# Crystals of four elements: minimum direct gaps

Below are the minimum direct gaps of 17 crystals of four elements. The values come from PBE calculations done in VASP, not from measurement. All structures were first relaxed with PBEsol and then used as they were. The mean atomic mass is listed for reference and follows from the formula, not from any calculation.

```
crystal    structure  mean atomic mass (u)  minimum direct gap (eV)
Y6AlGaN8        C2/m                  46.4                     0.82
AlInBN3         P2_1                  32.4                     2.59
LiLa4AuO8       Cmmm                  63.4                     1.77
Ba2YGaS5      Cmc2_1                  66.0                     1.65
ZnHgSeS          R3m                  94.3                     0.28
Zr2HfTiO8       Amm2                  44.7                     2.87
ZrHf2GeO8       Pmm2                  54.1                     1.17
LaTiNO2         Imma                  46.6                     0.97
NaHfCuSe3       Pnma                  83.7                     0.35
RbK3Na4S4      P-43m                  35.2                     2.34
CsLaNb2O7     P4/mmm                  51.8                     1.74
KScZr2O6        Amm2                  36.2                     3.78
SrLuCuS3        Cmcm                  70.4                     1.50
HfGe2SnO6       P4/m                  53.8                     1.91
MgTaNbO6     P-42_1m                  43.8                     2.46
ZnCdSi2S6         R3                  42.6                     1.57
SrCaTi2O6       Pmm2                  31.9                     2.27
```

The minimum direct gap ranges from 0.28 eV for ZnHgSeS to 3.78 eV for KScZr2O6. In most cases, the crystal with the higher mean atomic mass has the smaller minimum direct gap. Against the tendency, the minimum direct gap of LiLa4AuO8 is larger than that of Y6AlGaN8 (1.77 eV against 0.82 eV), even though LiLa4AuO8 has the higher mean atomic mass (63.4 u against 46.4 u). For the 3 entries that contain zirconium, the minimum direct gap averages 2.61 eV. The remaining entries average 1.59 eV.